## Calculated work function, mean nearest-neighbour distance and density of states near the Fermi level for films with (001) faces

The following table gives work function, mean nearest-neighbour distance and density of states near the Fermi level for 13 films with (001) faces, as calculated by Quantum ESPRESSO at the LDA level.

| crystal | crystal structure | film | work function (eV) | mean nearest-neighbour distance (Å) | DOS within 0.2 eV of the Fermi level (states/eV per atom) |
|---|---|---|---|---|---|
| HfN(001) | rock salt | 13.5 Å | 2.552 | 2.18 | 0.274 |
| LaSi(001) | Pnma | 5.9 Å | 3.130 | 2.68 | 0.823 |
| TiB(001) | Pnma | 6.7 Å | 3.894 | 1.98 | 0.810 |
| ZrHf2C3(001) | Immm | 14.6 Å | 3.939 | 2.24 | 0.308 |
| TiSi2(001) | Fddd | 10.6 Å | 3.954 | 2.49 | 0.569 |
| TiNi(001) | Cmcm | 18.4 Å | 4.142 | 2.47 | 0.795 |
| VSi2(001) | Fddd | 10.4 Å | 4.423 | 2.43 | 0.781 |
| ScSb(001) | rock salt | 11.5 Å | 4.506 | 2.84 | 0.199 |
| RhSn(001) | P2_13 | 10.2 Å | 4.671 | 2.62 | 0.529 |
| Al2CoRu(001) | P2_1 | 9.3 Å | 4.782 | 2.40 | 1.086 |
| Co4Cu(001) | Immm | 12.2 Å | 4.876 | 2.37 | 1.054 |
| MgCuO2(001) | – | 8 Å, Cu at the surface | 5.675 | 2.08 | 0.501 |
| Pt(001) | fcc | 5.9 Å | 6.067 | 2.71 | 1.752 |

Among the crystals listed, mean nearest-neighbour distance is largest for ScSb(001) and smallest for TiB(001), with 2.84 Å and 1.98 Å respectively. Mean nearest-neighbour distance and work function show no clear relation in this table.